Using SIESTA 5.4.2 with PBE, we calculated the volume per atom and bulk modulus of 16 crystals that contain phosphorus, and the results are collected in the table. Some of these crystals exist only on paper. Calculations of this kind cannot show whether all of them can be made.

| crystal | volume per atom (Å³) | bulk modulus (GPa) |
|---|---|---|
| AlInBiP (Pmm2) | 29.66 | 48.16 |
| InP (wurtzite) | 26.78 | 60.43 |
| NaHgP (P6_3mc) | 25.57 | 35.97 |
| AlGaSbP (R3m) | 25.52 | 60.19 |
| SrMg2P2 (P-3m1) | 23.76 | 53.38 |
| AlInP2 (P-4m2) | 23.72 | 70.64 |
| GaAlP2 (P3m1) | 21.12 | 76.71 |
| ZrP (rock salt) | 18.48 | 140.01 |
| LaZnPO (P4/nmm) | 18.38 | 67.14 |
| Cu3SbP (Pmm2) | 17.50 | 77.99 |
| GaP (rock salt) | 17.48 | 80.03 |
| Ga2PN (P-4m2) | 16.21 | 101.52 |
| AlGaPN (P3m1) | 16.15 | 97.38 |
| NbP (NiAs type) | 16.04 | 184.99 |
| Al4PN3 (P-43m) | 12.97 | 142.51 |
| B2PN (P3m1) | 8.96 | 206.24 |

At 29.66 Å³, the volume per atom of AlInBiP is the largest listed. B2PN sits at the other end with 8.96 Å³. Volume per atom and bulk modulus tend to move in opposite directions here: where the volume per atom is larger, the bulk modulus is usually lower. ZrP and GaP run against this tendency: ZrP has the larger volume per atom of the two (18.48 Å³ against 17.48 Å³), yet its bulk modulus is higher (140.01 GPa against 80.03 GPa). InP is another exception: its volume per atom is larger than that of SrMg2P2 (26.78 Å³ vs. 23.76 Å³), yet its bulk modulus is higher (60.43 GPa vs. 53.38 GPa). Mean volume per atom: 13.57 Å³ for the 4 crystals that contain nitrogen, 22.00 Å³ for the others.